# Calculated values: band gaps of crystals that contain aluminium

For 7 crystals that contain aluminium I calculated band gaps with LDA. The runs were done in VASP, and the results are in the table. The structures had been relaxed with PBEsol beforehand. Mean atomic mass comes from the formula alone, not from the calculations.

```
crystal	mean atomic mass (u)	band gap (eV)
ScAlN2 (P3m1)	25	3.2
AlN (wurtzite)	20	4.2
InAlSb2 (P3m1)	96	0.3
HfAlPd (half-Heusler)	104	0.0
Al5Ni2IrRu2 (P4mm)	65	0.0
Al2O3 (C2/m)	20	4.5
La2AlGaO6 (I4/m)	47	3.5
```

Sorting by band gap roughly reverses the order by mean atomic mass, with a larger band gap usually meaning a lower mean atomic mass. InAlSb2 goes against this: its band gap is larger than that of Al5Ni2IrRu2 (0.3 eV against 0.0 eV), yet its mean atomic mass is higher (96 u against 65 u).